Using PBEsol in the unnamed plane-wave code, we computed the mean nearest-neighbour distance, work function and net spin moment per atom of 11 films with (101) faces. The table summarizes these results.

```
crystal,crystal structure,film,mean nearest-neighbour distance (Å),work function (eV),net moment per atom (μB)
VO2(101),P4_2/mnm,9.5 Å,1.790,4.95,0.33
Co5Si3Ge2(101),P4/mmm,10.8 Å,2.312,4.86,0.09
Al2Fe3Ni5(101),–,"10 Å, Al at the surface",2.450,4.80,0.94
PaBr4(101),I4_1/amd,5.9 Å,2.780,4.73,0.20
MnAl(101),P4/mmm,6.4 Å,2.560,4.68,1.29
Fe2B(101),I4/mcm,8.0 Å,2.062,4.41,1.25
Al9Co8Ru2Ge(101),–,"11 Å, Ge at the surface",2.431,4.37,0.14
Ba3Mn6Sb2P4(101),–,"11 Å, Sb at the surface",2.464,4.32,0.70
BaCr2As2(101),I4/mmm,11.4 Å,2.565,4.09,0.89
BaMn2P2(101),I4/mmm,7.2 Å,2.415,3.95,0.84
V4Al2Fe5Co(101),–,"11 Å, Co at the surface",2.341,3.94,0.06
```

No systematic dependence of the mean nearest-neighbour distance on the net spin moment per atom appears in these data. The 3 crystals that contain cobalt have a mean net spin moment per atom of 0.10 μB. The remaining crystals average 0.80 μB. At 1.29 μB, MnAl(101) shows the largest net spin moment per atom of the set. V4Al2Fe5Co(101) shows the smallest, with 0.06 μB.